For 16 point defects in crystals that contain germanium I calculated the defect formation energy and maximum shift of a host atom with r2SCAN+rVV10, running the calculations in the unnamed code. The table lists the results.

| crystal | crystal structure | defect | defect formation energy (eV) | max. shift of a host atom (Å) |
|---|---|---|---|---|
| Ge7SnSe7S | Pm | Ge interstitial, cell of 33 atoms | 1.82 | 1.27 |
| Ge2BiSbTe5 | R3m | F interstitial, cell of 37 atoms | −2.14 | 1.21 |
| Si6GeC5 | Pmm2 | Ge interstitial, cell of 49 atoms | 5.76 | 0.85 |
| ScInSiGeO7 | P1 | H interstitial, cell of 34 atoms | 1.71 | 0.75 |
| GeSe | Pnma | Ge interstitial, cell of 33 atoms | 2.55 | 0.75 |
| Th2SiGe | Pmc2_1 | Ge interstitial, cell of 33 atoms | 1.99 | 0.56 |
| GeSb2Te2Se2 | R3m | H interstitial, cell of 29 atoms | 0.70 | 0.51 |
| BaAlGeF | P4/nmm | Cu interstitial, cell of 33 atoms | 1.82 | 0.43 |
| Ge2Sb4Te7Se | Cm | Te vacancy (site 5 of 7), cell of 27 atoms | 1.50 | 0.38 |
| Ge2SnSb6Te9S3 | Cm | Te-on-Sb antisite (site 2 of 4), cell of 42 atoms | 1.14 | 0.30 |
| GeBiSb3Se7 | P3m1 | Se-on-Sb antisite (site 3 of 3), cell of 36 atoms | 1.56 | 0.21 |
| SiGe2Sn | P-4m2 | Sn-on-Ge antisite, cell of 32 atoms | 0.30 | 0.14 |
| GeSiC2 | P-6m2 | Ge vacancy, cell of 35 atoms | 7.54 | 0.12 |
| GaGe3BiTe6 | R3m | Cu interstitial, cell of 34 atoms | 0.57 | 0.10 |
| GeSnSeS | Pm | S-on-Se antisite (next to 2 Ge and 1 Sn), cell of 32 atoms | −0.19 | 0.09 |
| SiGeO4 | Cmmm | Ge-on-Si antisite, cell of 24 atoms | 3.24 | 0.08 |

The defect formation energy ranges from −2.14 eV for the F interstitial in Ge2BiSbTe5 up to 7.54 eV for the Ge vacancy in GeSiC2. In this table I see no clear relation between the maximum shift of a host atom and the defect formation energy. These are neutral defects. Any atom added or removed is taken from or given to the pure element.